## Minimum direct gaps across a set of crystals that contain titanium

What follows is a table of 8 crystals that contain titanium together with their minimum direct gaps. The values are not measured but calculated, using HSE06 as implemented in VASP. It should be said that the structures were not relaxed in these calculations but had been relaxed beforehand with r2SCAN. Of the quantities in the table, only the mean atomic mass is not a calculated result, being given by the formula of each crystal.

```
crystal,structure,mean atomic mass (u),minimum direct gap (eV)
Ti3SiO8,Pm,24.97,4.57
TiZnF6,R-3,28.40,6.43
ZrTi3O8,Pmmm,30.23,3.30
BaTiO3,P2_1/m,46.64,5.77
BaHfTi2O7,Imma,47.60,4.07
HfTiO4,I-4m2,48.39,4.07
SrTi2PbO6,P-6m2,48.65,3.12
La2TiSnO6,R-3,54.04,2.11
```

The largest minimum direct gap in the table belongs to TiZnF6 and the smallest to La2TiSnO6, the two values being 6.43 eV and 2.11 eV. A tendency can be seen between the two properties, in that a higher mean atomic mass usually comes with a smaller minimum direct gap. Compare BaHfTi2O7 and ZrTi3O8. Although the mean atomic mass of BaHfTi2O7 is higher (47.60 u against 30.23 u), its minimum direct gap (4.07 eV) is larger than the 3.30 eV of ZrTi3O8.